For each of 16 crystals that contain tin, the table shows the density and volume per atom. These figures were computed with BLYP, using SIESTA.

```
crystal,density (g/cm³),volume per atom (Å³)
Mn2NiSnO6 (R3),5.6,11.30
SnO2 (P4_2/nmc),6.6,12.63
SrCaTiSnO6 (Pmmm),4.9,13.35
Sr2TiSnO6 (P4/mmm),5.3,13.61
Ni3Sn (Pmmn),8.9,13.75
TiSnPb2O6 (P4/mmm),8.0,13.98
BaCaSn2O6 (P4/mmm),5.7,14.85
HfSn2Pb3O9 (Cmmm),8.7,14.98
NbSnPb2O6 (P4/mmm),8.0,15.02
Ba2ZrSnO6 (Fm-3m),6.2,15.60
Ba2ZrSnO6 (P4/mmm),6.2,15.61
Ba2NbSnO6 (P4/mmm),6.2,15.72
Si2SnO6 (C222),3.0,16.86
Sc3SnB (Pm-3m),4.2,20.89
ScTaPd2Sn2 (R3m),8.5,21.97
Sr2HgSn (I4/mmm),5.9,34.90
```

The density ranges from 3.0 g/cm³ for Si2SnO6 to 8.9 g/cm³ for Ni3Sn. The density does not follow the volume per atom in any consistent way here. Density equals mean atomic mass over volume per atom. In u and Å³, the conversion to g/cm³ is a factor of 1.6605. Taken as a group, the 3 crystals that contain lead have a mean density of 8.2 g/cm³. The remaining crystals have a mean of 5.9 g/cm³.